On the formation energy, mean nearest-neighbour distance and density of crystals that contain oxygen

The following table gathers calculated formation energy, mean nearest-neighbour distance and density for 11 crystals that contain oxygen. The calculations were performed in VASP at the PBE level. The column giving the mean atomic mass is derived from the formula, not from the calculations.

| crystal | structure | mean atomic mass (u) | formation energy (eV/atom) | mean nearest-neighbour distance (Å) | density (g/cm³) |
|---|---|---|---|---|---|
| VIrO4 | P-42_1m | 51.2 | −1.5912 | 1.90 | 8.1 |
| Sr2TiSnO6 | I4/m | 43.8 | −2.6823 | 2.12 | 5.6 |
| SiGeO4 | I4_1md | 27.5 | −2.0782 | 1.80 | 5.1 |
| BaCaV2O6 | P-6m2 | 37.5 | −2.5454 | 2.12 | 4.7 |
| SrPbS2O6 | Pm | 45.5 | −1.7522 | 1.77 | 5.0 |
| SrTiO3 | Imma | 36.7 | −3.1622 | 2.11 | 5.0 |
| CaLa2TiO6 | R-3 | 46.2 | −3.2859 | 2.10 | 5.5 |
| Mg3SO2 | P-3m1 | 22.8 | −2.0900 | 2.26 | 3.1 |
| BaCaRuO4 | I4mm | 48.9 | −2.0207 | 2.15 | 5.7 |
| Ba2TiSnO6 | Amm2 | 53.7 | −2.6371 | 2.14 | 6.3 |
| ZrHfPb2O6 | R3m | 78.0 | −2.5472 | 2.13 | 8.7 |

The density and the mean atomic mass broadly rise together: where the one is higher, the other is usually higher as well. The tendency does not hold for SiGeO4 and BaCaV2O6. Although the density of SiGeO4 is higher (5.1 g/cm³ as against 4.7 g/cm³), its mean atomic mass of 27.5 u is lower than the 37.5 u of BaCaV2O6. The atoms of BaCaV2O6 take up more room than those of SiGeO4, at 13.14 Å³ per atom against 8.96 Å³. That is why BaCaV2O6 is the less dense of the two, even though its atoms are heavier on average. The density ranges from 3.1 g/cm³ for Mg3SO2 to 8.7 g/cm³ for ZrHfPb2O6.